The density of states near the Fermi level and mean nearest-neighbour distance below were calculated for 13 crystals that contain potassium with PBE, using VASP 6.6.1.

| crystal | structure | DOS within 0.2 eV of the Fermi level (states/eV per atom) | mean nearest-neighbour distance (Å) |
|---|---|---|---|
| KB2C6 | Amm2 | 0.23 | 1.64 |
| K2FeAuH6 | P4/mmm | 0.54 | 1.92 |
| KGdCr2O6 | P4/mmm | 0.43 | 2.05 |
| KNb2BiO6 | Pmm2 | 0.36 | 2.14 |
| KFeF3 | cubic perovskite | 0.86 | 2.25 |
| KNiS2 | C2/c | 0.62 | 2.44 |
| KNi2S2 | I4/mmm | 1.18 | 2.47 |
| K2FeCoSe4 | C2 | 0.49 | 2.60 |
| KCuCl3 | cubic perovskite | 0.32 | 2.63 |
| KTiS2 | R-3m | 0.45 | 2.67 |
| KGaBr3 | R3c | 0.21 | 2.87 |
| KLaPt2Sb2 | Pmm2 | 0.56 | 2.88 |
| KSbP2 | Fd-3m | 0.97 | 3.06 |

The density of states near the Fermi level does not follow the mean nearest-neighbour distance in any clear way. The 3 entries that contain sulfur average 0.75 states/eV per atom in density of states near the Fermi level, against 0.50 states/eV per atom for all other entries. Mean nearest-neighbour distance barely separates KNiS2 from KNi2S2 (2.44 Å, 2.47 Å). Density of states near the Fermi level does: 0.62 states/eV per atom against 1.18 states/eV per atom. Of all entries, KNi2S2 has the highest density of states near the Fermi level (1.18 states/eV per atom) and KGaBr3 the lowest (0.21 states/eV per atom).